The following effective hole mass and longitudinal speed of sound of 17 crystals that contain scandium come from calculations I ran in VASP with LDA.

| crystal | structure | hole mass (mₑ) | longitudinal speed of sound (km/s) |
|---|---|---|---|
| Sc5GaN6 | P-62m | 0.4 | 8.18 |
| ScTaSi2O8 | I-4m2 | 2.4 | 8.47 |
| Sc2ZnO4 | spinel | 0.9 | 7.89 |
| ScInN2 | C2/m | 0.7 | 7.44 |
| ScPtSb | half-Heusler | 0.2 | 4.70 |
| ScPdSb | half-Heusler | 0.3 | 5.07 |
| ScTaO4 | I-4m2 | 1.6 | 6.48 |
| LaScAlBiO6 | R3 | 3.4 | 6.11 |
| ScAlGaN3 | P3m1 | 0.7 | 9.14 |
| ScInN2 | P4/mmm | 0.5 | 7.53 |
| Sc2Al3GaN6 | P3m1 | 0.7 | 9.90 |
| Sc2ZnSe2S2 | Cmm2 | 1.1 | 3.68 |
| Sc2AlGaO6 | P-6m2 | 1.1 | 8.79 |
| ScAlN2 | C2/m | 0.5 | 9.15 |
| YSc2InN4 | Pmm2 | 0.4 | 7.91 |
| ScAlO3 | R3c | 1.1 | 9.10 |
| LaScO3 | P-6m2 | 1.5 | 6.43 |

There is no evident tendency linking effective hole mass and longitudinal speed of sound among these entries. The 4 crystals that contain gallium have a mean longitudinal speed of sound of 9.00 km/s, against 6.92 km/s for the others. At the top end of longitudinal speed of sound is Sc2Al3GaN6 with 9.90 km/s. At the bottom end is Sc2ZnSe2S2 with 3.68 km/s.